# Results: work function and density of states near the Fermi level of films with (110) faces

In the table, 11 films with (110) faces are listed together with their work function and density of states near the Fermi level, obtained from r2SCAN calculations performed in GPAW 26.7.0. These calculations start from structures relaxed with a different method, PBE.

| crystal | crystal structure | film | work function (eV) | DOS within 0.2 eV of the Fermi level (states/eV per atom) |
|---|---|---|---|---|
| NaYInAg(110) | P4mm | 7.7 Å | 3.37 | 0.65 |
| Nb(110) | bcc | 14.0 Å | 4.59 | 1.36 |
| AlCu(110) | P4/mmm | 10.3 Å | 4.57 | 0.35 |
| LiAg2(110) | – | 7 Å, Ag at the surface | 3.97 | 0.32 |
| Na3Y3InCd2Ag3(110) | – | 8 Å, Cd at the surface | 3.23 | 0.72 |
| InSe(110) | rock salt | 8.4 Å | 4.47 | 0.18 |
| HfSi(110) | NiAs type | 9.7 Å | 4.57 | 0.26 |
| W(110) | bcc | 11.3 Å | 4.82 | 0.64 |
| B3SbP2(110) | – | 10 Å, Sb at the surface | 4.03 | 0.14 |
| AlPd(110) | CsCl type | 10.9 Å | 4.88 | 0.34 |
| Cu2Pt(110) | Immm | 10.9 Å | 5.12 | 0.38 |

No tendency linking the density of states near the Fermi level to the work function could be identified from these data. NaYInAg(110) and W(110) have nearly the same density of states near the Fermi level (0.65 states/eV per atom and 0.64 states/eV per atom) but clearly different work functions (3.37 eV and 4.82 eV).